Ran 13 point defects in crystals that contain calcium in the unnamed plane-wave code with PBEsol. The table lists the resulting substitution energy and change in volume per atom.

| crystal | crystal structure | defect | substitution energy (eV) | change in volume (%) |
|---|---|---|---|---|
| Ca2NiH4 | Cmmm | Cd-doped, cell of 28 atoms | 1.41 | −1.067 |
| CaSi2 | R-3m | Ga-doped, −1.2% biaxial strain in the (0001) plane, cell of 48 atoms | 0.31 | −0.035 |
| CaF2 | fluorite | O-doped, cell of 48 atoms | 4.61 | 0.277 |
| CaCdBiF | P4/nmm | Te-doped, cell of 32 atoms | −0.23 | 0.680 |
| CaRu4Sn6 | I-42m | Bi-doped, cell of 33 atoms | 0.29 | 0.511 |
| CaSeO4 | I4_1/a | N-doped, cell of 24 atoms | 4.66 | 0.877 |
| CaTa4O11 | P6_322 | Hf-doped, cell of 32 atoms | 1.09 | 1.198 |
| CaCu2O3 | Pmmn | N-doped, cell of 48 atoms | 3.85 | 0.315 |
| CaCdGeP2 | P6_3mc | Au-doped, cell of 30 atoms | 0.31 | −1.052 |
| CaSb2 | Cmcm | Ge-doped, cell of 24 atoms | 0.33 | −1.003 |
| Ca3Ga8 | Immm | Pb-doped, cell of 33 atoms | 0.71 | 2.370 |
| CaFe2As2 | I4/mmm | Ni-doped, cell of 25 atoms | −0.16 | 0.105 |
| CaAl8Au4Si | P4mm | Ag-doped, cell of 28 atoms | 1.06 | 0.212 |

Substitution energy shows no clear dependence on change in volume per atom in these rows. Only neutral defects are considered. Atoms are exchanged with the pure elements.